I ran r2SCAN calculations in VASP 6.6.1 for 9 crystals of space group P-3m1, and the table gives their Fermi velocity and volume per atom.

```
crystal,mean Fermi velocity (×10⁵ m/s),volume per atom (Å³)
Ti2CN,4.07,9.91
WMoN2,7.61,10.06
Hf2CN,5.89,12.01
Zr2CN,5.35,12.60
IrRu,5.38,13.94
PdPtS2,3.73,16.55
CoNiTe2,3.58,17.75
InAg3,11.41,18.93
PdPtTe2,5.72,21.86
```

In this table, the volume per atom and the Fermi velocity show no clear relation. At the top of the Fermi velocity range is InAg3 with 11.41 ×10⁵ m/s, and at the bottom is CoNiTe2 with 3.58 ×10⁵ m/s.